Below are maximum shift of a host atom, maximum atomic spin moment and defect formation energy of 8 aluminium interstitials. All values come from PBE calculations in VASP.

```
crystal	crystal structure	defect	max. shift of a host atom (Å)	max. spin moment of an atom (μB)	defect formation energy (eV)
AlN	wurtzite	Al interstitial, cell of 49 atoms	0.902	0.04	9.45
Al5GaN6	Cm	Al interstitial, cell of 37 atoms	1.187	0.16	7.97
GaAlN2	P3m1	Al interstitial, cell of 37 atoms	1.171	0.21	7.17
AlGa5N6	P31m	Al interstitial, cell of 37 atoms	1.184	0.18	6.76
ScAlN2	P3m1	Al interstitial, cell of 49 atoms	1.089	0.13	4.63
Al3GaB2N6	Cm	Al interstitial, cell of 37 atoms	2.270	0.18	2.08
EuAl9Co2	P6/mmm	Al interstitial, cell of 25 atoms	1.132	6.61	2.01
LiAlW2O8	P2	Al interstitial, cell of 25 atoms	2.217	0.21	-0.90
```

Of the crystals listed, the Al interstitial in AlN has the highest defect formation energy (9.45 eV) and the Al interstitial in LiAlW2O8 the lowest defect formation energy (-0.90 eV). Where the defect formation energy is higher, the maximum atomic spin moment is mostly smaller. The trend does not hold for the Al interstitial in GaAlN2 and the Al interstitial in ScAlN2. With 7.17 eV against 4.63 eV, the defect formation energy of the Al interstitial in GaAlN2 is higher, while its maximum atomic spin moment, 0.21 μB against 0.13 μB, is larger.